Data on crystals of three elements: effective hole mass and band gap

Each of the 7 crystals of three elements below appears with its effective hole mass and band gap, computed with PBE in CP2K 2026.2. Structural relaxation preceded the calculations and was done with rev-vdW-DF2. With PBE, calculated band gaps tend to fall below the measured values.

```
crystal,structure,hole mass (mₑ),band gap (eV)
W4Te5Se3,P3m1,1.4,0.649
Mo4Te5Se3,P3m1,1.9,0.490
Co2I3Cl3,Amm2,2.1,0.570
Sn3PbO4,Cm,1.0,1.274
Mo4Te7Se,P3m1,1.5,0.485
GaBP2,P-6m2,0.7,0.818
Ga2PBr,P-6m2,0.9,0.915
```

- Of all entries, Sn3PbO4 has the largest band gap (1.274 eV) and Mo4Te7Se the smallest (0.485 eV).
- In general, a larger band gap goes with a smaller effective hole mass in this table, though not in every case.
- One case against the tendency: Co2I3Cl3, with a larger band gap than Mo4Te7Se (0.570 eV against 0.485 eV), has an effective hole mass of 2.1 mₑ, which is larger than the 1.5 mₑ of Mo4Te7Se.
- The 3 crystals that contain selenium have a mean band gap of 0.541 eV, while the others average 0.894 eV.